For 8 crystals that contain ruthenium, the Debye temperature, elastic constant C13, elastic constant C11 and Young's modulus were calculated with SevenNet-l3i5 using SevenNet 0.13.0 and are given below.

| crystal | elastic Debye temperature (K) | C13 (GPa) | C11 (GPa) | Young's modulus (GPa) |
|---|---|---|---|---|
| GaRu3 (P6_3/mmc) | 139.70 | 224 | 267.8 | 31.94 |
| Ta2AlRu3 (P4/mmm) | 213.78 | 237 | 267.8 | 88.62 |
| TiNbRu2 (P4/mmm) | 295.63 | 219 | 273.2 | 124.08 |
| V2FeRu (P4/mmm) | 360.84 | 238 | 362.3 | 148.22 |
| Ru5Si4Ge (R-3m) | 362.65 | 229 | 337.7 | 158.18 |
| TaRuPb2O6 (P4/mmm) | 363.92 | 103 | 296.0 | 174.92 |
| RbLaRu2O6 (P4/mmm) | 438.05 | 134 | 270.4 | 169.73 |
| Sr2NbRuO6 (P4/mmm) | 477.68 | 101 | 300.6 | 177.33 |

Among these crystals, the Young's modulus is highest for Sr2NbRuO6, at 177.33 GPa, and lowest for GaRu3, at 31.94 GPa. In general, the Young's modulus is higher where the Debye temperature is higher. RbLaRu2O6 does not follow this tendency: its Debye temperature is higher than that of TaRuPb2O6 (438.05 K compared with 363.92 K), yet its Young's modulus is lower (169.73 GPa compared with 174.92 GPa). The mean Young's modulus is 173.99 GPa for the 3 crystals that contain oxygen and 110.21 GPa for all others.